# Density of states near the Fermi level, mean nearest-neighbour distance and density computed for crystals that contain tin

The table listed the density of states near the Fermi level, mean nearest-neighbour distance and density of 10 crystals that contain tin, calculated with PBEsol in GPAW 26.7.0. The mean atomic mass came from the formula alone and needed no calculation.

| crystal | DOS within 0.2 eV of the Fermi level (states/eV per atom) | mean nearest-neighbour distance (Å) | mean atomic mass (u) | density (g/cm³) |
|---|---|---|---|---|
| InCu6Sn (P-6m2) | 0.299 | 2.603 | 76.9 | 9.258 |
| AuPdSn4Sb4 (C222) | 0.476 | 2.816 | 126.5 | 8.540 |
| CuAgSn2 (Pnnm) | 0.335 | 2.674 | 102.2 | 8.315 |
| SnSb (WC type) | 0.532 | 3.249 | 120.2 | 7.618 |
| SnSb (CsCl type) | 0.586 | 3.241 | 120.2 | 7.616 |
| AlCuSn (I4mm) | 0.371 | 2.682 | 69.7 | 6.565 |
| GeSn6C (Cm) | 0.206 | 2.437 | 99.6 | 5.985 |
| Y3SnC (Pm-3m) | 0.426 | 2.614 | 79.5 | 5.862 |
| Li2InSn (Heusler) | 0.292 | 2.916 | 61.9 | 5.383 |
| Si2GeSn (P-6m2) | 0.136 | 2.454 | 61.9 | 4.296 |

A larger mean nearest-neighbour distance mostly went together with a higher density of states near the Fermi level. The tendency did not hold for Li2InSn and Y3SnC. With a larger mean nearest-neighbour distance (2.916 Å against 2.614 Å), Li2InSn nevertheless had the lower density of states near the Fermi level of the two (0.292 states/eV per atom against 0.426 states/eV per atom). The mean nearest-neighbour distance ranged from 2.437 Å for GeSn6C to 3.249 Å for SnSb (WC type).